Calculated Fermi velocity and mean nearest-neighbour distance of crystals that contain iron

Listed below are the Fermi velocity and mean nearest-neighbour distance of 11 crystals that contain iron. The numbers come from calculations with PBEsol as the method and VASP as the code. The mean atomic mass in the table is not a calculated result but follows directly from the formula.

```
crystal	mean Fermi velocity (×10⁵ m/s)	mean atomic mass (u)	mean nearest-neighbour distance (Å)
FeCo (WC type)	2.54	57.4	2.3859
FeO (NiAs type)	1.96	35.9	2.1174
CdFeCoPb (P4mm)	2.59	108.6	2.7294
Fe2NiCu (R-3m)	3.31	58.5	2.4783
MnFeNiPd (Pmmm)	2.94	69.0	2.5800
Fe2CoNi (R-3m)	2.35	57.3	2.4754
GaFe2Pt (F-43m)	4.15	94.1	2.5554
TiGaFeCo (F-43m)	2.35	58.1	2.4812
FeW3 (R-3m)	4.55	151.8	2.6689
Fe2NiPt (I4/mmm)	4.32	91.4	2.5685
FeCo2Si (Heusler)	2.53	50.4	2.4009
```

Crystals with a higher mean atomic mass tend to have a higher Fermi velocity as well. The tendency does not hold for CdFeCoPb compared with Fe2NiCu. With 108.6 u its mean atomic mass is higher than the 58.5 u of Fe2NiCu, while its Fermi velocity of 2.59 ×10⁵ m/s is lower than 3.31 ×10⁵ m/s. No crystal here exceeds FeW3 in Fermi velocity, which reaches 4.55 ×10⁵ m/s, and none falls below FeO, which comes to 1.96 ×10⁵ m/s.